# Worked example: band gap and effective hole mass of crystals of space group P-6m2 that contain oxygen

The band gap and effective hole mass of 7 crystals of space group P-6m2 that contain oxygen appear in the table that follows. They come from calculations with PBE, carried out in the unnamed plane-wave code. One should expect band gaps from PBE to be somewhat smaller than those found by measurement.

\begin{tabular}{lrr}
\hline
crystal & band gap (eV) & hole mass (mₑ) \\
\hline
La2ScGaO6 & 3.1 & 2.52 \\
La2ScAlO6 & 3.2 & 2.37 \\
Lu2ScAlO6 & 2.9 & 1.51 \\
Li2GaInO4 & 2.0 & 1.45 \\
ScAlBi2O6 & 1.3 & 1.44 \\
CaZnO2 & 0.8 & 1.17 \\
Al2CuAuO4 & 1.0 & 0.50 \\
\hline
\end{tabular}

As a general tendency, where the effective hole mass is larger, the band gap is larger too. Compare La2ScGaO6 with La2ScAlO6: La2ScGaO6 has the larger effective hole mass, 2.52 mₑ as against 2.37 mₑ, and yet its band gap (3.1 eV) is smaller than that of La2ScAlO6 (3.2 eV). The 4 crystals that contain scandium have a mean band gap of 2.6 eV, while the others average 1.3 eV.